Table of density, volume per atom and minimum optical phonon frequency for crystals of three elements

Each row of the table corresponds to one of 8 crystals of three elements and gives its density, volume per atom and minimum optical phonon frequency. The values were calculated with PW91 using SIESTA.

<table>
<tr><th>crystal</th><th>structure</th><th>density (g/cm³)</th><th>volume per atom (Å³)</th><th>min. optical phonon at Γ (cm⁻¹)</th></tr>
<tr><td>Li2CuO2</td><td>Immm</td><td>3.6</td><td>10.2</td><td>239.92</td></tr>
<tr><td>TiTaN2</td><td>Imm2</td><td>10.2</td><td>10.4</td><td>219.40</td></tr>
<tr><td>Sc3InN4</td><td>P4/mmm</td><td>5.3</td><td>12.0</td><td>122.42</td></tr>
<tr><td>YSc2N3</td><td>I4/mmm</td><td>4.8</td><td>12.7</td><td>95.97</td></tr>
<tr><td>BaSbBr</td><td>Fdd2</td><td>4.7</td><td>39.9</td><td>29.36</td></tr>
<tr><td>GeSb2Se4</td><td>I-4m2</td><td>5.5</td><td>27.3</td><td>-111.95</td></tr>
<tr><td>TaSbO5</td><td>I4mm</td><td>4.7</td><td>19.1</td><td>-153.56</td></tr>
<tr><td>ScH2F</td><td>P4/mmm</td><td>1.8</td><td>15.3</td><td>-250.69</td></tr>
</table>

The minimum optical phonon frequency ranges from -250.69 cm⁻¹ for ScH2F up to 239.92 cm⁻¹ for Li2CuO2. In general, the volume per atom runs against the minimum optical phonon frequency: where the minimum optical phonon frequency is higher, the volume per atom is usually smaller.

Set against ScH2F, BaSbBr breaks the pattern: with 29.36 cm⁻¹ its minimum optical phonon frequency is higher than the -250.69 cm⁻¹ of ScH2F, but with 39.9 Å³ its volume per atom is larger than the 15.3 Å³ of ScH2F. Averaged over the 3 crystals that contain nitrogen, the minimum optical phonon frequency is 145.93 cm⁻¹. For the remaining crystals the mean is -49.38 cm⁻¹. The phonon frequencies are tabulated with imaginary values written as negative numbers, and a structure with such a value is not stable in this form.